The table lists the volume per atom and density of 11 crystals that contain oxygen, calculated with SevenNet-0 in SevenNet 0.13.0.

```json
[
  {"crystal": "HfNbPb2O6 (Fm-3m)", "volume per atom (Å³)": 14.13, "density (g/cm³)": 9.188},
  {"crystal": "Lu2MgO4 (I4/mmm)", "volume per atom (Å³)": 11.67, "density (g/cm³)": 8.905},
  {"crystal": "CaTa4Sn3O14 (R-3m)", "volume per atom (Å³)": 13.86, "density (g/cm³)": 7.321},
  {"crystal": "Y2NiSnO6 (P4/mmm)", "volume per atom (Å³)": 12.47, "density (g/cm³)": 6.011},
  {"crystal": "Sr2CuSbO6 (Fm-3m)", "volume per atom (Å³)": 12.81, "density (g/cm³)": 5.919},
  {"crystal": "MoO2 (P4_2/mnm)", "volume per atom (Å³)": 12.19, "density (g/cm³)": 5.809},
  {"crystal": "BaSr3O4 (Pm-3m)", "volume per atom (Å³)": 18.91, "density (g/cm³)": 5.096},
  {"crystal": "CaCu2O3 (Pmmn)", "volume per atom (Å³)": 12.72, "density (g/cm³)": 4.680},
  {"crystal": "ZnAl2SiO6 (P4/mmm)", "volume per atom (Å³)": 9.73, "density (g/cm³)": 4.153},
  {"crystal": "MgTi2O5 (Cmcm)", "volume per atom (Å³)": 11.70, "density (g/cm³)": 3.550},
  {"crystal": "TiSiO4 (Pmma)", "volume per atom (Å³)": 20.83, "density (g/cm³)": 1.860}
]
```

Across these crystals, the density does not follow the volume per atom in any clear way. The relation we use is simple: density equals mean atomic mass over volume per atom. In units of u and Å³, a factor of 1.6605 turns this into g/cm³. The density ranges from 1.860 g/cm³ for TiSiO4 to 9.188 g/cm³ for HfNbPb2O6. Lu2MgO4 and MgTi2O5 match closely in volume per atom, 11.67 Å³ against 11.70 Å³, but not in density, 8.905 g/cm³ against 3.550 g/cm³.